**Point defects in crystals that contain carbon and their substitution energy and density of states near the Fermi level**

The table lists 13 point defects in crystals that contain carbon. For each one it gives the substitution energy and density of states near the Fermi level. All values were calculated with PBE in GPAW 26.7.0.

```
crystal      crystal structure                      defect  substitution energy (eV)  DOS within 0.4 eV of the Fermi level (states/eV per atom)
V2AlC                 P6_3/mmc  Pb-doped, cell of 32 atoms                       1.7                                                       0.61
Si3GeC2                 Cmc2_1  As-doped, cell of 24 atoms                       1.6                                                       0.17
ZrHfAl4C5                  R3m  Ge-doped, cell of 33 atoms                       0.6                                                       0.09
Hf4AlInC2                P-6m2  Cd-doped, cell of 32 atoms                       0.6                                                       0.34
TaSi3C4                   P3m1  Sc-doped, cell of 32 atoms                      −0.5                                                       0.18
Ti3Ta3Si2C4               P3m1  Hf-doped, cell of 48 atoms                      −0.3                                                       0.36
ZrHf2C3                  P-3m1  Ti-doped, cell of 24 atoms                       0.5                                                       0.15
HfC                  rock salt  Sc-doped, cell of 32 atoms                       1.0                                                       0.15
Ti3WC4                    R-3m  Hf-doped, cell of 32 atoms                       0.2                                                       0.28
Si5Ge3C2                   R3m  In-doped, cell of 30 atoms                      −1.2                                                       0.13
Ta3NbC4                  Pm-3m  Hf-doped, cell of 32 atoms                      −0.7                                                       0.33
TiNbC                     P3m1  Zr-doped, cell of 27 atoms                       0.1                                                       0.81
HfTi2CN2                I4/mmm  Pb-doped, cell of 30 atoms                       7.5                                                       0.37
```

Knowing the substitution energy of a crystal in this table does not help you guess its density of states near the Fermi level. Of all crystals in the table, Zr-doped TiNbC has the highest density of states near the Fermi level (0.81 states/eV per atom). Ge-doped ZrHfAl4C5 has the lowest density of states near the Fermi level (0.09 states/eV per atom). Each defect is neutral. Its energy counts atoms that are exchanged with the pure elements.